Table of maximum gap near the Fermi level, outward shift of the neighbours and maximum shift of a host atom for nitrogen vacancies

The table lists the maximum gap near the Fermi level, outward shift of the neighbours and maximum shift of a host atom of 10 nitrogen vacancies, calculated with PBE in VASP.

| crystal | crystal structure | defect | max. gap near the Fermi level (eV) | mean outward shift of neighbours (Å) | max. shift of a host atom (Å) |
|---|---|---|---|---|---|
| LiYNCl | R3m | N vacancy, cell of 27 atoms | 1.478 | 0.16 | 0.29 |
| Si4SN4O | Cm | N vacancy (site 2 of 2), cell of 29 atoms | 1.321 | -0.09 | 0.27 |
| Al2GaIn3N6 | P3m1 | N vacancy (next to 1 Ga and 3 In), cell of 35 atoms | 0.413 | -0.06 | 0.21 |
| Al4GaInN6 | P3m1 | N vacancy (site 6 of 6), cell of 35 atoms | 1.170 | -0.01 | 0.18 |
| Ga3InN4 | P3m1 | N vacancy (site 2 of 4), cell of 31 atoms | 1.016 | -0.03 | 0.12 |
| BN | wurtzite | N vacancy, cell of 47 atoms | 3.565 | 0.03 | 0.11 |
| Sc3In2N5 | R-3m | N vacancy (site 3 of 3), cell of 29 atoms | 0.515 | 0.10 | 0.10 |
| Sc3InN4 | Pm-3m | N vacancy (next to 6 Sc), cell of 31 atoms | 0.229 | 0.08 | 0.08 |
| Si3N4 | P6_3/m | N vacancy (site 1 of 2), cell of 41 atoms | 2.346 | -0.08 | 0.08 |
| Al2Ga3InN6 | P3m1 | N vacancy (site 4 of 6), cell of 35 atoms | 0.910 | -0.03 | 0.06 |

For outward shift of the neighbours, the extremes were the N vacancy in LiYNCl at 0.16 Å and the N vacancy in Si4SN4O at -0.09 Å. In this set, the outward shift of the neighbours did not follow the maximum gap near the Fermi level in any recognisable pattern.